**Properties of crystals that contain indium: volume per atom and density**

The following entries cover 12 crystals that contain indium. Their volume per atom and density are calculated values, obtained with PBEsol in ABINIT 10.8.3. Unlike the other columns, the mean atomic mass comes from the formula rather than from the calculations.

```
crystal             volume per atom (Å³)  mean atomic mass (u)  density (g/cm³)
Lu2GaInO6 (P-3m1)                 13.329                 63.05             7.85
GaInSbAs (Pmm2)                   28.399                 95.31             5.57
AlIn3Sb4 (P-4m2)                  33.184                107.31             5.37
AlInCu2Te4 (I-4)                  28.364                 97.41             5.70
In2CuAgTe4 (I-4)                  31.424                113.93             6.02
Al2InN3 (I-4m2)                   11.983                 35.13             4.87
AlGa2InSb3P (Pm)                  27.878                 84.69             5.04
InH3O3 (P6_3/m)                    9.177                 23.69             4.29
Ti2InGe (P6_3/mmc)                18.855                 70.80             6.24
GaIn2Sb2N (P3m1)                  25.656                 92.81             6.01
In3SbAsP (P3m1)                   29.337                 95.35             5.40
GaInSb2 (P3m1)                    31.553                107.02             5.63
```

The density is highest for Lu2GaInO6 and lowest for InH3O3, the two values being 7.85 g/cm³ and 4.29 g/cm³. No consistent connection between the density and the mean atomic mass can be seen among these crystals.